### Status of the maximum atomic spin moment and electron affinity calculations for films that contain lithium

I have now computed maximum atomic spin moment and electron affinity for 7 films that contain lithium with PBE, running VASP 6.6.1, and the results are collected in the following table.

| crystal | crystal structure | film | max. spin moment of an atom (μB) | electron affinity (eV) |
|---|---|---|---|---|
| LiCoF4(010) | P2_1/c | 4.8 Å | 3.05 | 7.50 |
| LiDyS2(11-20) | R-3m | 3.9 Å | 4.77 | 4.85 |
| LiNiO2(100) | C2/m | 9.6 Å | 0.72 | 6.33 |
| Rb2LiFeF6(11-20) | P-3m1 | 6.1 Å | 4.14 | 4.24 |
| LiMnS2(11-20) | R-3m | 7.0 Å | 3.98 | 4.69 |
| Li2CrO3(001) | C2/c | 9.3 Å | 1.93 | 3.42 |
| LiMnAsO4(100) | I-4 | 10.0 Å | 4.42 | 4.46 |

I see no clear relation between electron affinity and maximum atomic spin moment in this table. Among the crystals that contain oxygen, 3 in all, the maximum atomic spin moment averages 2.36 μB, against 3.98 μB for the others.